## Table of Young's modulus, product of resistivity and mean free path, basal-plane Drude plasma energy and density of states near the Fermi level for crystals of space group P-3m1

Calculated Young's modulus, product of resistivity and mean free path, basal-plane Drude plasma energy and density of states near the Fermi level (method PBEsol, code VASP 6.6.1) are tabulated for 14 crystals of space group P-3m1.

| crystal | Young's modulus (GPa) | resistivity × mean free path (×10⁻¹⁶ Ω m²) | basal-plane Drude plasma energy (eV) | DOS within 0.2 eV of the Fermi level (states/eV per atom) |
|---|---|---|---|---|
| Y3Mg2Al | 77.04 | 16.74 | 3.1 | 0.99 |
| CoAuSn2 | 126.88 | 10.12 | 6.6 | 0.55 |
| Al3Ni2Rh | 152.11 | 8.04 | 6.2 | 0.55 |
| Pd3Si2 | 95.02 | 8.12 | 6.8 | 0.49 |
| NbAl2Ru3 | 299.11 | 15.52 | 3.8 | 0.45 |
| HfW2C3 | 480.45 | 8.75 | 5.8 | 0.44 |
| In2CuAu | 51.10 | 8.44 | 8.4 | 0.42 |
| AlCo2Ge2 | 190.25 | 15.50 | 4.3 | 0.37 |
| TiNbC2 | 399.74 | 11.72 | 4.9 | 0.36 |
| HfNb2CN2 | 444.38 | 7.56 | 7.4 | 0.36 |
| Hf2TiN3 | 444.12 | 7.69 | 7.4 | 0.34 |
| TiNb2C3 | 518.99 | 9.02 | 6.1 | 0.33 |
| TaNb2C3 | 546.81 | 7.82 | 7.2 | 0.32 |
| Al3Pt2 | 211.65 | 17.12 | 5.9 | 0.17 |

Of all entries, the Young's modulus is highest for TaNb2C3, at 546.81 GPa, and lowest for In2CuAu, at 51.10 GPa. Crystals with a higher density of states near the Fermi level tend to have a lower Young's modulus. The trend does not hold for HfW2C3 compared with Al3Pt2. With a density of states near the Fermi level of 0.44 states/eV per atom against 0.17 states/eV per atom, HfW2C3 still has the higher Young's modulus, 480.45 GPa against 211.65 GPa. Al3Ni2Rh versus In2CuAu is a further counterexample: the density of states near the Fermi level is higher for Al3Ni2Rh (0.55 states/eV per atom against 0.42 states/eV per atom), whereas the Young's modulus is higher for Al3Ni2Rh (152.11 GPa against 51.10 GPa). The 5 crystals that contain carbon have a mean Young's modulus of 478.07 GPa. For the others, the mean is 183.03 GPa.